Table of density and volume per atom for crystals that contain rhodium

For 13 crystals that contain rhodium I ran PET-OMAD-S calculations in UPET 0.3.1 to get the density and volume per atom. The values are in the table. The mean atomic mass is not a result of the calculations. It follows from the formula.

| crystal | mean atomic mass (u) | density (g/cm³) | volume per atom (Å³) |
|---|---|---|---|
| ScAl2Rh (P4/mmm) | 50.46 | 5.33 | 15.706 |
| TiAlCoRh (P4mm) | 59.17 | 7.60 | 12.934 |
| Al3CoRh2 (P-3m1) | 57.62 | 7.63 | 12.539 |
| RhSi (P2_1/c) | 65.50 | 8.37 | 12.991 |
| RhTe2 (CdI2 type) | 119.37 | 8.51 | 23.287 |
| Rh3Pb2S2 (R-3m) | 112.46 | 10.12 | 18.452 |
| Cu3Rh (Cmmm) | 73.39 | 10.16 | 11.999 |
| Cu2Rh (P-3m1) | 76.67 | 10.40 | 12.237 |
| RhSn (P2_13) | 110.81 | 10.94 | 16.817 |
| PdRh (Pmmm) | 104.66 | 12.41 | 13.999 |
| LuRh2 (cubic Laves) | 126.93 | 12.58 | 16.756 |
| Hf2Rh (I4/mcm) | 153.30 | 13.54 | 18.803 |
| Ta2Rh (I4/mcm) | 154.94 | 15.46 | 16.642 |

The volume per atom and the mean atomic mass tend to rise together in this table, although a few rows break the pattern. Compare ScAl2Rh and Cu2Rh. The volume per atom of ScAl2Rh is larger (15.706 Å³ against 12.237 Å³), and still its mean atomic mass is lower (50.46 u against 76.67 u). The volume per atom runs from 11.999 Å³ for Cu3Rh up to 23.287 Å³ for RhTe2.